The table below collects the distance to the site's neighbours and substitution energy of 15 selenium-doped crystals, all of them calculated with PBEsol in the unnamed plane-wave code.

| crystal | crystal structure | defect | mean distance to neighbours (Å) | substitution energy (eV) |
|---|---|---|---|---|
| In7Sb2As5 | C2/m | Se-doped, cell of 28 atoms | 2.88 | −1.23 |
| Y3BiO3 | C2/m | Se-doped, cell of 28 atoms | 2.73 | 3.61 |
| ScIn3S6 | R3 | Se-doped, cell of 30 atoms | 2.70 | 0.32 |
| CdTe | P3_121 | Se-doped, cell of 24 atoms | 2.69 | −0.29 |
| MgCd2Hg2Te5 | I-4m2 | Se-doped, cell of 30 atoms | 2.69 | −0.07 |
| CdHgS2 | Pna2_1 | Se-doped, cell of 32 atoms | 2.63 | 0.10 |
| ZnS | R3m | Se-doped, cell of 30 atoms | 2.62 | 3.43 |
| PbO2 | Pa-3 | Se-doped, cell of 24 atoms | 2.62 | 2.75 |
| Ta3NbS8 | – | Se-doped, sheet, cell of 36 atoms | 2.59 | 0.42 |
| Cu2ZnSnS4 | I-4 | Se-doped, cell of 32 atoms | 2.59 | 3.10 |
| Al5In3P8 | Cm | Se-doped, cell of 32 atoms | 2.58 | 0.49 |
| NbAu3Te4 | P-43m | Se-doped, cell of 32 atoms | 2.56 | −0.21 |
| Ba2CuHgS4 | P4/mmm | Se-doped, cell of 32 atoms | 2.43 | 0.09 |
| AuBr | – | Se-doped, sheet, cell of 36 atoms | 2.38 | 0.98 |
| Ta2F | Fmmm | Se-doped, cell of 36 atoms | 2.37 | 2.39 |

The substitution energy and the distance to the site's neighbours of these crystals do not appear to be related in any clear way. Among the 3 crystals that contain indium, the distance to the site's neighbours is 2.72 Å on average, while the remaining crystals give a mean of 2.58 Å.

The energies of the defects, all of them neutral, are stated for atoms exchanged with the pure elements.